Below are 18 point defects in crystals that contain aluminium with their maximum shift of a host atom and maximum gap near the Fermi level. All values come from PBE calculations run in VASP.

```
crystal,crystal structure,defect,max. shift of a host atom (Å),max. gap near the Fermi level (eV)
GaAl3As4,Pm,"O interstitial, cell of 33 atoms",0.544,1.115
Al2In3As2P3,R3m,"O interstitial, cell of 31 atoms",0.514,0.567
AlGaO3,C2/m,"Ga vacancy, cell of 29 atoms",0.386,3.264
Al2SiO5,Pnnm,"O interstitial, cell of 33 atoms",0.294,2.971
AlGaInN3,Pmm2,"In vacancy (site 2 of 2), cell of 23 atoms",0.260,0.359
Al3GaO6,R3,"Ga vacancy, cell of 39 atoms",0.237,4.262
Al2Ga4As3P3,Cm,"Ga vacancy (site 1 of 4), cell of 35 atoms",0.226,0.912
CrAl3O6,R3,"Al vacancy (site 3 of 3), cell of 39 atoms",0.202,1.145
Al4SbP3,R3m,"Al vacancy (site 4 of 4), cell of 31 atoms",0.178,0.403
Al3GaIn2N6,P3m1,"Ga-on-In antisite (site 1 of 2), cell of 36 atoms",0.178,0.871
AlInCu2O4,P-3m1,"In-on-Al antisite, cell of 32 atoms",0.168,0.596
Al2Ga3In3N8,P3m1,"In-on-Ga antisite (site 2 of 3), cell of 48 atoms",0.167,0.470
ScAl2Ga3N6,P31m,"Sc-on-Al antisite, cell of 36 atoms",0.161,2.675
ZnAl2O4,spinel,"Zn vacancy, cell of 27 atoms",0.100,3.676
YAl2GaN4,P-42m,"Y vacancy, cell of 31 atoms",0.064,1.046
AlGa2N3,P3m1,"Al-on-Ga antisite (site 3 of 4), cell of 36 atoms",0.061,2.296
Al4Sb2AsP,R3m,"As-on-P antisite, cell of 32 atoms",0.060,0.437
AlIn2As3,I-4m2,"As-on-In antisite, cell of 30 atoms",0.031,0.516
```

Knowing the maximum gap near the Fermi level of a crystal in this table says little about its maximum shift of a host atom.